Calculations with PBE+D3(BJ) in SIESTA 5.4.2 yield the Young's modulus and elastic constant C44 of the 6 crystals that contain bromine in the table.

<table>
<tr><th>crystal</th><th>Young's modulus (GPa)</th><th>C44 (GPa)</th></tr>
<tr><td>LiBr (rock salt)</td><td>57.24</td><td>22.7</td></tr>
<tr><td>Li2CuBr3 (P-3m1)</td><td>48.79</td><td>18.6</td></tr>
<tr><td>KSr2AsBr2 (P-6m2)</td><td>36.29</td><td>14.1</td></tr>
<tr><td>KBr (rock salt)</td><td>23.11</td><td>4.9</td></tr>
<tr><td>Rb3BrCl2 (P-6m2)</td><td>17.18</td><td>9.8</td></tr>
<tr><td>Cs3BrCl2 (P-6m2)</td><td>13.75</td><td>8.7</td></tr>
</table>

Crystals with a higher Young's modulus tend to have a higher elastic constant C44 as well. The tendency does not hold for KBr and Rb3BrCl2: the Young's modulus of KBr is higher (23.11 GPa against 17.18 GPa), but its elastic constant C44, 4.9 GPa, is lower than that of Rb3BrCl2, 9.8 GPa. No crystal in the table exceeds the Young's modulus of LiBr (57.24 GPa), and none falls below that of Cs3BrCl2 (13.75 GPa).